### Table of crystals of space group P-43m that contain tellurium with band gap, lattice parameter a and isotopically pure lattice thermal conductivity at 300 K

We calculated the band gap, lattice parameter a and isotopically pure lattice thermal conductivity at 300 K of 6 crystals of space group P-43m that contain tellurium. The method was PBEsol. The calculations ran in the unnamed plane-wave code.

```
crystal   band gap (eV)   a (Å)  lattice thermal conductivity at 300 K, single isotopes (W/(m K))
Cd4TeS3           0.627  5.9905                                                                 6
Zn3CdTe4          1.014  6.1724                                                                 8
ZnCd3Te4          0.755  6.3820                                                                 5
Cd4Te3S           0.522  6.3224                                                                 4
Zn3HgTe4          0.647  6.1756                                                                 4
ZnHg3Te4          0.000  6.3978                                                                 2
```

- Compare the isotopically pure lattice thermal conductivity at 300 K with the lattice parameter a. Where the isotopically pure lattice thermal conductivity at 300 K is higher, the lattice parameter a tends to be smaller.
- An exception is ZnCd3Te4. Its isotopically pure lattice thermal conductivity at 300 K of 5 W/(m K) is higher than the 4 W/(m K) of Zn3HgTe4. Its lattice parameter a of 6.3820 Å is larger than the 6.1756 Å of Zn3HgTe4.
- No crystal in the table has a lattice parameter a above that of ZnHg3Te4, which is 6.3978 Å. No crystal has one below that of Cd4TeS3, which is 5.9905 Å.

Expect the band gaps from PBEsol to be smaller than measured ones, as is usual.